Table: maximum zone-centre phonon frequency without LO shift, elastic constant C33, shear modulus and lattice parameter c for crystals of space group P-42m

This page gives calculated maximum zone-centre phonon frequency without LO shift, elastic constant C33, shear modulus and lattice parameter c for 10 crystals of space group P-42m. The calculations were done in SevenNet at the SevenNet-l3i5 level.

| crystal | max. phonon at Γ, no LO shift (cm⁻¹) | C33 (GPa) | shear modulus (GPa) | c (Å) |
|---|---|---|---|---|
| TaCuAg2Te4 | 190.0 | 31 | 8.3 | 6.072 |
| Zr2HfGeSe8 | 201.3 | 111 | 12.9 | 6.636 |
| Zr2HfGeS8 | 340.0 | 127 | 21.4 | 6.292 |
| Si6SnPb | 429.7 | 79 | 26.4 | 5.958 |
| Si6SnC | 559.5 | 119 | 36.1 | 5.169 |
| Ga2InSbN4 | 586.4 | 203 | 34.2 | 4.903 |
| YAlGa2N4 | 689.6 | 195 | 51.9 | 4.645 |
| ScAlGa2N4 | 689.9 | 210 | 70.1 | 4.562 |
| ScAl2GaN4 | 693.9 | 219 | 73.8 | 4.602 |
| YAl2GaN4 | 696.4 | 208 | 52.8 | 4.777 |

- In terms of elastic constant C33, TaCuAg2Te4 sits at the low end with 31 GPa and ScAl2GaN4 at the high end with 219 GPa.
- On the whole, the elastic constant C33 and the shear modulus go up together: a higher elastic constant C33 tends to come with a higher shear modulus.
- Zr2HfGeSe8 and Si6SnPb go the other way. Although the elastic constant C33 of Zr2HfGeSe8 (111 GPa) is higher than that of Si6SnPb (79 GPa), the shear modulus of Zr2HfGeSe8 (12.9 GPa) is lower than that of Si6SnPb (26.4 GPa).
- Crystals that contain gallium (5 of them) have a mean elastic constant C33 of 207 GPa, compared with 93 GPa for the others.

A word of caution: some of these crystals exist only on paper, and calculations of this kind can't tell us which ones can be made.